Table of volume per atom and density for crystals that contain vanadium

Ran 19 crystals that contain vanadium in VASP with r2SCAN. The table lists the resulting volume per atom and density.

| crystal | structure | volume per atom (Å³) | density (g/cm³) |
|---|---|---|---|
| VPt2Si3 | Pmc2_1 | 14.291 | 10.17 |
| V2Fe2BiSb | P-4m2 | 16.454 | 9.16 |
| Ta2NbV3N6 | P-6 | 10.495 | 9.12 |
| VMo | Cmmm | 14.454 | 8.44 |
| TiVW2O8 | Cmm2 | 10.665 | 7.71 |
| Ta3VN4O4 | Cm | 12.995 | 7.60 |
| Li2VWO4 | P-1 | 8.628 | 7.52 |
| Nb2VCN2 | Amm2 | 10.314 | 7.43 |
| V5MoN6 | P-6m2 | 8.813 | 6.83 |
| ZrHfV2O8 | P422 | 10.341 | 6.69 |
| VGe2Sb | R3m | 20.020 | 6.59 |
| TiVN2 | C2/m | 9.152 | 5.75 |
| ZrTi2VC4 | C2/m | 10.591 | 5.60 |
| Ti5VC6 | C2/m | 9.929 | 5.05 |
| ZrTiVSi3 | Amm2 | 15.511 | 4.89 |
| Ca2VInO6 | P4/mmm | 12.377 | 4.59 |
| VZnO3 | Cmcm | 13.991 | 3.90 |
| MgV2ZnF10 | C2 | 12.350 | 3.66 |
| VF3 | R-3c | 12.256 | 3.66 |

Volume per atom shows no clear dependence on density in these rows. Rule used here: density equals mean atomic mass over volume per atom. Mass in u, volume in Å³, times 1.6605 gives g/cm³. Density is almost equal for ZrHfV2O8 and VGe2Sb, at 6.69 g/cm³ and 6.59 g/cm³. But volume per atom is 10.341 Å³ for ZrHfV2O8 and 20.020 Å³ for VGe2Sb.